The table below holds the maximum atomic spin moment, maximum gap near the Fermi level, outward shift of the neighbours and maximum shift of a host atom of 6 point defects in crystals that contain zinc, obtained from WC calculations performed in SIESTA.

| crystal | crystal structure | defect | max. spin moment of an atom (μB) | max. gap near the Fermi level (eV) | mean outward shift of neighbours (Å) | max. shift of a host atom (Å) |
|---|---|---|---|---|---|---|
| ZnGeCl6 | – | Zn vacancy, sheet, cell of 31 atoms | 0.248 | 2.196 | 0.0 | 0.04 |
| Zn2SeS | Cm | Zn vacancy (site 1 of 6), cell of 35 atoms | 0.000 | 1.701 | −0.2 | 0.23 |
| MgZn2O3 | C2/m | Zn vacancy (site 2 of 2), cell of 23 atoms | 0.203 | 1.992 | 0.1 | 0.13 |
| Mg3Zn2CdO6 | P3m1 | Mg vacancy (site 2 of 3), cell of 35 atoms | 0.444 | 0.907 | 0.2 | 0.29 |
| InGaZnO4 | R3m | Ga vacancy, cell of 27 atoms | 0.540 | 1.225 | 0.1 | 0.43 |
| Zn2SiO4 | I-42d | Zn vacancy, cell of 27 atoms | 0.262 | 3.012 | 0.0 | 0.15 |

At the extremes of maximum gap near the Fermi level lie the Zn vacancy in Zn2SiO4, with 3.012 eV, and the Mg vacancy in Mg3Zn2CdO6, with 0.907 eV. A larger maximum gap near the Fermi level mostly goes with a smaller maximum shift of a host atom. The trend does not hold for the Ga vacancy in InGaZnO4 and the Mg vacancy in Mg3Zn2CdO6. Although the maximum gap near the Fermi level of the Ga vacancy in InGaZnO4 is larger (1.225 eV versus 0.907 eV), its maximum shift of a host atom, 0.43 Å, is larger than that of the Mg vacancy in Mg3Zn2CdO6, 0.29 Å.